Calculated values (LDA, GPAW) of the effective hole mass and effective electron mass for 15 crystals that contain sodium follow. All calculations use structures relaxed earlier with PBEsol. Unlike the other columns, the mean atomic mass needs no calculation beyond the formula.

| crystal | hole mass (mₑ) | electron mass (mₑ) | mean atomic mass (u) |
|---|---|---|---|
| Na2ZnSe2 (Ibam) | 0.48 | 0.17 | 54 |
| Na2PtH4 (I4/mmm) | 1.88 | 0.51 | 35 |
| NaCoO2 (R-3m) | 4.26 | 1.04 | 28 |
| NaCNO (R3m) | 2.38 | 0.65 | 16 |
| NaAs (P2_12_12_1) | 0.55 | 0.28 | 49 |
| Na3LiGa4S8 (P-4) | 0.60 | 0.29 | 38 |
| Na2CdSe2 (Ibam) | 0.39 | 0.16 | 63 |
| NaAlCd2Te4 (I-42m) | 0.27 | 0.11 | 98 |
| Na4HgP2 (R-3m) | 0.70 | 0.21 | 51 |
| NaCaSb (P4/nmm) | 1.80 | 0.43 | 62 |
| Na2SnAs2S6 (P-3) | 1.06 | 0.37 | 46 |
| NaLi3Ga4S8 (P-4) | 0.58 | 0.31 | 36 |
| NaAg3S2 (Ibam) | 0.42 | 0.60 | 68 |
| NaS (P-62m) | 0.97 | 0.35 | 28 |
| NaReO4 (I4_1/amd) | 2.78 | 3.00 | 46 |

The largest effective hole mass in the table belongs to NaCoO2 (4.26 mₑ), the smallest to NaAlCd2Te4 (0.27 mₑ). As a rule, a larger effective hole mass goes with a larger effective electron mass, though not in every case. Na4HgP2 and NaAg3S2 do not fit. The effective hole mass is larger for Na4HgP2 (0.70 mₑ against 0.42 mₑ), while the effective electron mass of Na4HgP2 is smaller (0.21 mₑ against 0.60 mₑ). The 3 crystals that contain oxygen have a mean effective hole mass of 3.14 mₑ, the others one of 0.81 mₑ. Calculations of this kind do not show whether all of these crystals can be made. Some exist only on paper.